## Table of maximum shift of a host atom and maximum gap near the Fermi level for point defects in crystals that contain boron

Below are maximum shift of a host atom and maximum gap near the Fermi level for 8 point defects in crystals that contain boron. Every value comes from rev-vdW-DF2 calculations done in VASP.

| crystal | crystal structure | defect | max. shift of a host atom (Å) | max. gap near the Fermi level (eV) |
|---|---|---|---|---|
| AlB2N3 | Cm | Al-on-B antisite, cell of 36 atoms | 0.3 | 3.120 |
| AlBN2 | Cm | B-on-Al antisite, cell of 32 atoms | 0.2 | 2.819 |
| BN | P-6m2 | N vacancy (site 1 of 2), −3% biaxial strain in the (0001) plane, cell of 35 atoms | 0.1 | 2.109 |
| Al2GaBN4 | Pm | Ga vacancy, cell of 31 atoms | 0.1 | 1.801 |
| AlB3N4 | Pm | N vacancy (site 3 of 4), cell of 31 atoms | 0.7 | 1.127 |
| BPS4 | I222 | P vacancy, +2.4% biaxial strain in the (001) plane, cell of 35 atoms | 0.5 | 0.979 |
| GaBS2 | P-6m2 | B vacancy, cell of 31 atoms | 0.5 | 0.472 |
| BP | P-6m2 | B interstitial, cell of 37 atoms | 0.8 | 0.245 |

There is a general tendency for a larger maximum gap near the Fermi level to come with a smaller maximum shift of a host atom. An exception is the Al-on-B antisite in AlB2N3 against the Ga vacancy in Al2GaBN4. Its maximum gap near the Fermi level is larger (3.120 eV against 1.801 eV), yet its maximum shift of a host atom is larger (0.3 Å against 0.1 Å). Averaged over the 5 crystals that contain nitrogen, the maximum shift of a host atom is 0.3 Å. The remaining crystals average 0.6 Å.